Calculated elastic constant C11, volume per atom, elastic constant C12 and transverse speed of sound of crystals that contain silver

For this exercise we took 6 crystals that contain silver and calculated their elastic constant C11, volume per atom, elastic constant C12 and transverse speed of sound with optB88-vdW, using SIESTA. The results are in the table.

| crystal | structure | C11 (GPa) | volume per atom (Å³) | C12 (GPa) | transverse speed of sound (km/s) |
|---|---|---|---|---|---|
| LaAg | CsCl type | 74.69 | 27.3 | 56.1 | 1.5 |
| MgAg | CsCl type | 84.87 | 18.3 | 55.3 | 2.3 |
| Mg2InAgSe4 | I-42m | 59.46 | 27.9 | 44.9 | 1.7 |
| BaAgAs | P-6m2 | 111.64 | 28.1 | 43.3 | 2.2 |
| Cs2InAgBr6 | Fm-3m | 42.46 | 34.6 | 18.3 | 1.5 |
| Cs2AgBiBr6 | Fm-3m | 45.44 | 37.1 | 14.9 | 1.4 |

The elastic constant C12 and the volume per atom tended to move in opposite directions. Crystals whose elastic constant C12 was higher mostly had a volume per atom that was smaller. The trend did not hold for every pair. LaAg had the higher elastic constant C12 (56.1 GPa against 55.3 GPa), yet its volume per atom (27.3 Å³) was larger than that of MgAg (18.3 Å³). The highest elastic constant C12 in the table belonged to LaAg, with 56.1 GPa, and the lowest to Cs2AgBiBr6, with 14.9 GPa.